For 7 films that contain strontium, we calculated the electron affinity, band gap and ionisation energy with LDA, using GPAW, and collect the results in the following table. The geometries entering these calculations come from a prior relaxation with PBEsol.

```
crystal           crystal structure                     film  electron affinity (eV)  band gap (eV)  ionisation energy (eV)
SrSb2O6(10-11)                P-31m                   14.0 Å                    5.11           1.99                    7.10
SrSnS3(010)                    Pnma                    7.7 Å                    4.76           0.95                    5.71
SrZnCdAs2(11-20)               P3m1                    8.6 Å                    3.68           0.47                    4.15
BaSrTe2(110)                      –  10 Å, Sr at the surface                    3.00           1.54                    4.54
BaSrPI(11-20)                   R3m                    6.9 Å                    2.68           0.60                    3.28
BaSrI2F2(010)                P2_1/m                    9.1 Å                    2.12           4.01                    6.14
SrF2(010)                      Pnma                    3.8 Å                    1.89           6.92                    8.80
```

In most cases, a higher ionisation energy goes together with a larger band gap. SrSb2O6(10-11) is an exception to this trend: its ionisation energy is higher than that of BaSrI2F2(010) (7.10 eV against 6.14 eV), yet its band gap is smaller (1.99 eV against 4.01 eV). The ionisation energy ranges from 3.28 eV for BaSrPI(11-20) to 8.80 eV for SrF2(010). For the 3 crystals that contain barium, the mean ionisation energy comes to 4.65 eV. The other crystals give a mean of 6.44 eV.